Calculated volume per atom and density: crystals that contain titanium

The table below collects the volume per atom and density for 12 crystals that contain titanium, computed with PET-OMat-S in UPET.

| crystal | structure | volume per atom (Å³) | density (g/cm³) |
|---|---|---|---|
| TiTaSiGe | Pmm2 | 16.10 | 8.5 |
| Ti3TaMn4 | Pmmm | 13.56 | 8.3 |
| TiAl2Pt | Pmc2_1 | 15.58 | 7.9 |
| TiGe2 | I4/mmm | 16.44 | 6.5 |
| TiRu3O8 | Immm | 10.73 | 6.2 |
| TiNbSi3Ge | C222 | 14.94 | 5.5 |
| Sr7CaTi8O24 | Pm-3m | 12.20 | 4.8 |
| TiN | Cm | 10.76 | 4.8 |
| TiNbVSi6 | P2 | 13.94 | 4.8 |
| Ti2AlSi2Ge | C2 | 15.18 | 4.6 |
| BaTiB2O6 | R-3 | 12.51 | 4.0 |
| Zr2HfTiS8 | C222 | 23.44 | 3.9 |

If we look down the volume per atom column, Zr2HfTiS8 has the largest volume per atom, 23.44 Å³, while TiRu3O8 has the smallest volume per atom, 10.73 Å³. Knowing the density of one of these crystals wouldn't let us guess its volume per atom with any confidence.

We get density from two numbers, the mean atomic mass and the volume per atom. Mass in u over volume in Å³, times 1.6605, is the density in g/cm³. The 3 crystals that contain oxygen have a mean volume per atom of 11.81 Å³, and the rest a mean of 15.55 Å³.